The band gap and formation energy of some crystals of space group Cm

The table lists the band gap and formation energy of 13 crystals of space group Cm. All values were calculated with PBE in SIESTA 5.4.2.

```
crystal,band gap (eV),formation energy (eV/atom)
CoNiPt6Si8,0.00,-0.61
CdZnS2,1.63,-0.75
Mg3HgS4,1.86,-1.18
LuScIn2N4,0.99,-0.92
CoRu3Mo2,0.00,0.06
W2MoN3,0.00,-0.38
ScAlIn2O6,2.06,-2.38
YGa2N3,1.03,-0.83
Al2In6SbN7,0.00,-0.11
Zr3Nb3CN5,0.00,-1.44
Al6Sb2As3P,0.89,-0.40
CdHgS2,0.44,-0.51
NbW2Si5Ge,0.00,-0.33
```

In most cases, a higher formation energy goes with a smaller band gap. There may be exceptions. Al6Sb2As3P does not fit the trend when compared with Zr3Nb3CN5. It has the higher formation energy of the two (−0.40 eV/atom and −1.44 eV/atom). However, its band gap is larger (0.89 eV and 0.00 eV). We split the table into two groups. The 3 crystals that contain sulfur have a mean band gap of 1.31 eV. The others average 0.50 eV.